## Computed maximum atomic spin moment and gap between filled and empty levels across point defects in crystals that contain silicon

The table below lists the maximum atomic spin moment and gap between filled and empty levels of 7 point defects in crystals that contain silicon, all calculated with HSE06@PBE in GPAW. Prior to the calculations reported here, each structure was relaxed with r2SCAN.

| crystal | crystal structure | defect | max. spin moment of an atom (μB) | gap between filled and empty levels (eV) |
|---|---|---|---|---|
| Si5GeN8 | Pm | 12.5% C | 0.22 | 1.51 |
| Si3Ge3N8 | R3 | C-doped, cell of 28 atoms | 0.22 | 2.20 |
| SnSiO4 | P2_1 | Bi-doped, cell of 24 atoms | 0.14 | 1.12 |
| ZrSiGeSnO8 | Pm | 12.5% N | 0.31 | 2.74 |
| Si3N4 | P6_3/m | C-doped, cell of 28 atoms | 0.23 | 1.93 |
| MgSiAs2 | I-42d | Ge-doped, cell of 32 atoms | 0.13 | 0.68 |
| Si2GeO6 | C2 | Bi-doped, cell of 36 atoms | 0.20 | 1.54 |

With 0.31 μB, ZrSiGeSnO8 with 12.5% N shows the largest maximum atomic spin moment of the set, whereas Ge-doped MgSiAs2, at 0.13 μB, shows the smallest maximum atomic spin moment. A tendency can be seen for the maximum atomic spin moment to be larger in crystals whose gap between filled and empty levels is larger. Compared with C-doped Si3N4, C-doped Si3Ge3N8 has the larger gap between filled and empty levels (2.20 eV against 1.93 eV). Even so, its maximum atomic spin moment is smaller: 0.22 μB against 0.23 μB. Taken on their own, the 4 crystals that contain germanium give a mean maximum atomic spin moment of 0.24 μB, against 0.17 μB for the rest.